The table below lists the mean nearest-neighbour distance, density of states near the Fermi level and density of 19 crystals that contain niobium, all calculated with PBE in CP2K.

| crystal | structure | mean nearest-neighbour distance (Å) | DOS within 0.2 eV of the Fermi level (states/eV per atom) | density (g/cm³) |
|---|---|---|---|---|
| TaNbWMoN4 | Pmm2 | 2.196 | 0.406 | 11.941 |
| Zr2NbO6 | I4/mmm | 2.192 | 0.540 | 6.272 |
| ZrNbO4 | P4/mmm | 2.182 | 0.755 | 6.357 |
| ZrNbO4 | R-3m | 2.179 | 0.952 | 6.299 |
| TaNb2C3 | Immm | 2.230 | 0.334 | 9.875 |
| TiTa2NbRu4 | Cmmm | 2.703 | 0.918 | 11.991 |
| ZrHfNb2N4 | Pmm2 | 2.227 | 0.368 | 9.444 |
| TaNbN2 | Pmmn | 2.190 | 0.421 | 11.690 |
| Nb4N3 | I4/mmm | 2.179 | 0.403 | 8.194 |
| NbGe2 | I4/mmm | 2.796 | 0.322 | 7.853 |
| TiNbSiC | P4/mmm | 2.364 | 0.451 | 5.494 |
| NbSi3Ge2C2 | P3m1 | 2.131 | 0.278 | 4.947 |
| Nb4C3 | R3m | 2.207 | 0.452 | 7.645 |
| TiNbSi2 | Immm | 2.587 | 0.479 | 5.327 |
| NbN | WC type | 2.236 | 0.121 | 8.111 |
| HfNbMo2C2 | P3m1 | 2.169 | 0.445 | 9.750 |
| NbSF2 | P4/mmm | 2.136 | 0.496 | 3.374 |
| ZrNbCN | R3m | 2.260 | 0.333 | 7.330 |
| SrNbO3 | cubic perovskite | 2.206 | 0.243 | 5.609 |

No clear link between mean nearest-neighbour distance and density emerges from these rows. Across the table, densities run from 3.374 g/cm³ for NbSF2 to 11.991 g/cm³ for TiTa2NbRu4. The 4 crystals that contain tantalum have a mean density of 11.374 g/cm³, against 6.800 g/cm³ for the rest. Densities from PBE are usually slightly too low, because the calculated volumes are slightly larger than measured.